# Calculated formation energy and Young's modulus of crystals of space group C2 that contain oxygen

This entry collects 17 crystals of space group C2 that contain oxygen. For each one, the formation energy and Young's modulus were calculated with MACE-MPA-0+D3(BJ), and the runs were done in MACE 0.3.16.

| crystal | formation energy (eV/atom) | Young's modulus (GPa) |
|---|---|---|
| As4S3O3 | −0.681 | 24.9 |
| MgZn3Hg2O6 | −1.352 | 70.3 |
| Cs2BiSbO4 | −1.628 | 31.3 |
| Na2BiSbO4 | −1.668 | 69.0 |
| Rb2Ag2SiGeO6 | −1.680 | 46.0 |
| Cs2Ag2SiGeO6 | −1.688 | 51.4 |
| MgHfIn6O12 | −2.003 | 47.2 |
| Si2GePbO8 | −2.101 | 38.4 |
| Si2CO6 | −2.314 | 167.4 |
| Si3CO8 | −2.458 | 102.7 |
| ZrSi4GeO12 | −2.816 | 52.6 |
| HfSi4GeO12 | −2.863 | 59.4 |
| LaNb2AlO8 | −2.969 | 120.9 |
| LaScNb2O8 | −3.205 | 134.2 |
| LaLuNb2O8 | −3.307 | 150.7 |
| LaLuTa2O8 | −3.470 | 175.0 |
| LuYSi2O7 | −3.492 | 166.2 |

As a rough rule in this set, the higher the Young's modulus, the lower the formation energy, with some pairs breaking the pattern. A case that breaks the pattern is MgZn3Hg2O6. Its Young's modulus of 70.3 GPa is higher than the 38.4 GPa of Si2GePbO8, and yet its formation energy, at −1.352 eV/atom, is higher than the −2.101 eV/atom of Si2GePbO8. Likewise, Si2CO6 has a higher Young's modulus than LaNb2AlO8 (167.4 GPa and 120.9 GPa), while its formation energy of −2.314 eV/atom is higher than the −2.969 eV/atom found for LaNb2AlO8. The Young's modulus spans a range from 24.9 GPa for As4S3O3 up to 175.0 GPa for LaLuTa2O8, which mark the lowest and highest values in the set.